Below are 7 crystals that contain oxygen. Their mean nearest-neighbour distance and density were calculated using MACE-MPA-0 as implemented in MACE. The mean atomic mass follows from the formula alone and needs no calculation.

| crystal | structure | mean nearest-neighbour distance (Å) | mean atomic mass (u) | density (g/cm³) |
|---|---|---|---|---|
| Ce2TiAlO6 | P4/mmm | 2.062 | 45.11 | 6.524 |
| Sc3InO6 | Cm | 2.061 | 34.57 | 4.524 |
| Si3SnO8 | Pmm2 | 1.810 | 27.58 | 4.977 |
| SrTiO3 | R-3c | 2.113 | 36.70 | 4.975 |
| CaMgSO | R3m | 2.433 | 28.11 | 2.930 |
| NbSi3O8 | Cmmm | 1.853 | 25.43 | 4.596 |
| SiO2 | rutile | 1.779 | 20.03 | 4.095 |

Crystals with a higher mean atomic mass tend to have a larger mean nearest-neighbour distance as well. One exception is Ce2TiAlO6, whose mean atomic mass of 45.11 u is higher than the 28.11 u of CaMgSO, whilst its mean nearest-neighbour distance, 2.062 Å, is smaller than 2.433 Å. CaMgSO has the largest mean nearest-neighbour distance in the table (2.433 Å), and SiO2 the smallest mean nearest-neighbour distance (1.779 Å).